Here we collect 6 single layers and list their ionisation energy, electron affinity and band gap. All values were calculated with RPBE+D3, using GPAW 26.7.0. The crystal structures were relaxed beforehand with a different method, PBEsol.

```
crystal  ionisation energy (eV)  electron affinity (eV)  band gap (eV)
In2Se3                     6.08                   5.552            0.5
Bi2Se3                     5.82                   4.855            1.0
AgBiCl4                    6.10                   4.331            1.8
KBiCl4                     7.30                   4.500            2.8
NaBiCl4                    7.40                   4.470            2.9
LiBiCl4                    7.30                   4.311            3.0
```

Here electron affinity and band gap tend to go in opposite directions: where the electron affinity is larger, the band gap is mostly smaller. The tendency does not hold everywhere. Take KBiCl4 and AgBiCl4: KBiCl4 has the larger electron affinity, 4.500 eV against 4.331 eV, but its band gap of 2.8 eV is larger than the 1.8 eV of AgBiCl4. AgBiCl4 and LiBiCl4 have nearly the same electron affinity, 4.331 eV and 4.311 eV, but clearly different band gaps: 1.8 eV and 3.0 eV.